# Band gaps computed for a set of crystals that contain oxygen

This table collects calculated band gaps for 9 crystals that contain oxygen, obtained with r2SCAN+D4 in VASP. All crystal structures had previously been relaxed using PBEsol. The mean atomic mass is given by the composition and needs no calculation.

```
crystal,structure,band gap (eV),mean atomic mass (u)
SiO2,I4_1/amd,7.114,20.03
NaLi2O3,Amm2,2.644,14.14
In2O3,Pnma,0.853,55.53
La2CuO4,I4/mmm,0.000,57.91
BPO4,I-4,8.011,17.63
BAsO4,I-4,5.042,24.95
In3BiO6,R3,2.193,64.94
Bi2SeO2,I4/mmm,0.890,105.79
LiClO4,P4_2/nmc,6.221,17.73
```

Among these crystals, the band gap is largest for BPO4 (8.011 eV) and smallest for La2CuO4 (0.000 eV). As a tendency, the mean atomic mass and the band gap move in opposite directions. The tendency does not hold for SiO2 and NaLi2O3. Although SiO2 has a higher mean atomic mass, 20.03 u against 14.14 u, its band gap of 7.114 eV is larger than the 2.644 eV of NaLi2O3.